For 9 crystals of space group Pm, the band gap and effective electron mass were calculated with PBE using the unnamed plane-wave code, and the results are gathered in the following table. Unlike the other columns, the mean atomic mass is not calculated but simply follows from the formula of each crystal.

```
crystal      band gap (eV)  mean atomic mass (u)  electron mass (mₑ)
Si5PbN8                1.5                 32.83                 0.6
Mg3ZnSn2O8             2.3                 35.98                 0.3
Ge5SnN8                1.3                 42.42                 0.2
ZrSn2N4                0.7                 54.95                 0.2
HfGeSn4N8              0.4                 59.86                 0.2
Hf3GeSn2N8             1.1                 68.40                 0.3
BaZnSeO                1.0                 74.42                 0.4
ZnPt3SO5               0.4                 76.27                 0.6
Cs7K5In2As6            0.5                 90.25                 0.2
```

The mean atomic mass and the band gap tend to run in opposite directions here: a higher mean atomic mass usually goes together with a smaller band gap. Hf3GeSn2N8 runs against this tendency: its mean atomic mass of 68.40 u is higher than that of ZrSn2N4 (54.95 u), yet its band gap, 1.1 eV, is larger than the 0.7 eV found for ZrSn2N4.